Films with (111) faces: ionisation energy, surface energy and minimum direct gap

The table below lists the ionisation energy, surface energy and minimum direct gap of 10 films with (111) faces, calculated with PBEsol in Quantum ESPRESSO.

<table>
<tr><th>crystal</th><th>crystal structure</th><th>film</th><th>ionisation energy (eV)</th><th>surface energy (J/m²)</th><th>minimum direct gap (eV)</th></tr>
<tr><td>BaCl2(111)</td><td>fluorite</td><td>12.5 Å</td><td>7.12</td><td>0.20</td><td>5.6</td></tr>
<tr><td>PbF2(111)</td><td>fluorite</td><td>3.4 Å</td><td>6.74</td><td>0.35</td><td>4.3</td></tr>
<tr><td>Rb2SnBr6(111)</td><td>Fm-3m</td><td>6.1 Å</td><td>6.38</td><td>0.06</td><td>1.7</td></tr>
<tr><td>Na2PtH6(111)</td><td>Fm-3m</td><td>12.5 Å</td><td>5.74</td><td>0.19</td><td>3.7</td></tr>
<tr><td>Cs2SnI6(111)</td><td>Fm-3m</td><td>13.3 Å</td><td>5.62</td><td>0.06</td><td>0.2</td></tr>
<tr><td>Ag2O(111)</td><td>Pn-3m</td><td>10.9 Å</td><td>5.04</td><td>0.60</td><td>0.4</td></tr>
<tr><td>Cu2O(111)</td><td>Pn-3m</td><td>7.4 Å</td><td>4.88</td><td>0.93</td><td>0.6</td></tr>
<tr><td>Mg3P2(111)</td><td>Pn-3m</td><td>13.8 Å</td><td>4.39</td><td>0.45</td><td>1.2</td></tr>
<tr><td>Ca2OsH6(111)</td><td>Fm-3m</td><td>8.3 Å</td><td>3.87</td><td>0.59</td><td>2.7</td></tr>
<tr><td>Mg2Si(111)</td><td>antifluorite</td><td>11.0 Å</td><td>3.37</td><td>0.67</td><td>1.3</td></tr>
</table>

As a general tendency, rather than a rule, the crystals with a higher ionisation energy are those with a lower surface energy. Compared with Cs2SnI6(111), PbF2(111) has the higher ionisation energy (6.74 eV against 5.62 eV) and nevertheless the higher surface energy (0.35 J/m² against 0.06 J/m²), contrary to the tendency.